### Values of mean nearest-neighbour distance, density and band gap calculated for crystals that contain gallium

The table lists the mean nearest-neighbour distance, density and band gap of 8 crystals that contain gallium, calculated with PBE+D3(BJ) in GPAW.

| crystal | structure | mean nearest-neighbour distance (Å) | density (g/cm³) | band gap (eV) |
|---|---|---|---|---|
| AlGaCl6 | C2 | 2.34 | 2.8 | 3.6 |
| AlGaSbP | P3m1 | 2.45 | 4.3 | 0.3 |
| AlGa2Sb2As | P3m1 | 2.56 | 5.0 | 0.2 |
| Ga6TeSe5 | Cm | 2.48 | 5.1 | 0.7 |
| GaInSbP | P3m1 | 2.50 | 5.2 | 0.0 |
| MgGa4CdO8 | F-43m | 2.02 | 5.7 | 2.2 |
| GaSbTeSe2 | R3m | 2.76 | 6.3 | 0.0 |
| Ga2Hg2Se3S | P3m1 | 2.57 | 6.9 | 0.0 |

Ordered by mean nearest-neighbour distance, the crystals fall roughly into the reverse order of band gap. Compared with MgGa4CdO8, AlGaCl6 has a larger mean nearest-neighbour distance (2.34 Å against 2.02 Å) but a larger band gap (3.6 eV against 2.2 eV), contrary to the trend. Among these crystals, the mean nearest-neighbour distance is largest for GaSbTeSe2 (2.76 Å) and smallest for MgGa4CdO8 (2.02 Å).